# Results for crystals of space group P-3m1 that contain oxygen (effective electron mass and Poisson's ratio)

I calculated the effective electron mass and Poisson's ratio of 9 crystals of space group P-3m1 that contain oxygen with PBE, using the unnamed plane-wave code, and the values are collected in the table below.

<table>
<tr><th>crystal</th><th>electron mass (mₑ)</th><th>Poisson's ratio</th></tr>
<tr><td>V2In4O7</td><td>0.8</td><td>0.3697</td></tr>
<tr><td>ScAlCu2O4</td><td>0.6</td><td>0.3312</td></tr>
<tr><td>AlGaCu2O4</td><td>0.5</td><td>0.3123</td></tr>
<tr><td>AlInCu2O4</td><td>0.5</td><td>0.3475</td></tr>
<tr><td>ScInCu2O4</td><td>0.5</td><td>0.3541</td></tr>
<tr><td>LuInCu2O4</td><td>0.5</td><td>0.3612</td></tr>
<tr><td>ScGaCu2O4</td><td>0.5</td><td>0.3405</td></tr>
<tr><td>SnSiO4</td><td>0.4</td><td>0.3859</td></tr>
<tr><td>BaSr2MgGe2O8</td><td>0.4</td><td>0.2573</td></tr>
</table>

I can't find any clear relation between effective electron mass and Poisson's ratio in this table.